**Table of mean nearest-neighbour distance and maximum atomic spin moment for crystals that contain lithium**

This table covers 12 crystals that contain lithium. For each, it gives the mean nearest-neighbour distance and maximum atomic spin moment. We calculated them with PBE in VASP 6.6.1.

```
crystal     structure  mean nearest-neighbour distance (Å)  max. spin moment of an atom (μB)
LiMnPO4          Pnma                                 1.72                               4.5
Li4CoF7         F-43m                                 1.86                               3.1
LiFeF4       I4_1/amd                                 1.87                               4.2
Li2Co3NiO8        R3m                                 1.88                               1.5
Li3CuF6        Pna2_1                                 1.92                               1.1
LiFeF4           Cmmm                                 1.96                               4.2
Li2NbFe3O8       R-3m                                 2.00                               3.8
LiScMn2O4      P4/mmm                                 2.02                               3.0
LiCo6N4         P-6m2                                 2.02                               0.8
Li8CoS6        P6_3cm                                 2.35                               2.4
Li2TiCoAs2      P-4m2                                 2.56                               0.9
Li2GdIn       Heusler                                 3.00                               6.8
```

The maximum atomic spin moment ranges from 0.8 μB for LiCo6N4 to 6.8 μB for Li2GdIn. There is no clear trend between the mean nearest-neighbour distance and the maximum atomic spin moment among these crystals.

A mean maximum atomic spin moment of 1.7 μB holds for the 5 crystals that contain cobalt. The other crystals have a mean maximum atomic spin moment of 3.9 μB. Compare Li2NbFe3O8 and LiCo6N4. Their mean nearest-neighbour distance is almost equal, at 2.00 Å and 2.02 Å. Their maximum atomic spin moment differs, at 3.8 μB and 0.8 μB.